**Table of crystals that contain lithium with volume per atom, net spin moment per atom and formation energy**

Below are 7 crystals that contain lithium with their volume per atom, net spin moment per atom and formation energy. All values are calculated: rev-vdW-DF2, run in VASP.

```
crystal,structure,volume per atom (Å³),net moment per atom (μB),formation energy (eV/atom)
Li2Mn3F8,R-3m,13.197,1.15,-2.502
LiAuMoCl6,R3,22.414,0.22,-0.997
Li2MgCuF6,P4/mmm,12.032,0.09,-2.593
LiAgReI6,R3,32.535,0.33,-0.558
Li2Co3F8,R-3m,11.532,0.69,-2.121
LiVP2Se6,C2,22.629,0.20,-0.436
LiFeI4,C2/m,30.847,0.72,-0.750
```

LiVP2Se6 has the highest formation energy in the table, −0.436 eV/atom. Li2MgCuF6 has the lowest, −2.593 eV/atom. Crystals with a larger volume per atom mostly have a higher formation energy too. One exception: Li2Mn3F8 has a larger volume per atom than Li2Co3F8, 13.197 Å³ against 11.532 Å³, but its formation energy is lower, −2.502 eV/atom against −2.121 eV/atom. Averaged over the 3 crystals that contain fluorine, the formation energy is −2.405 eV/atom. For the others it is −0.685 eV/atom.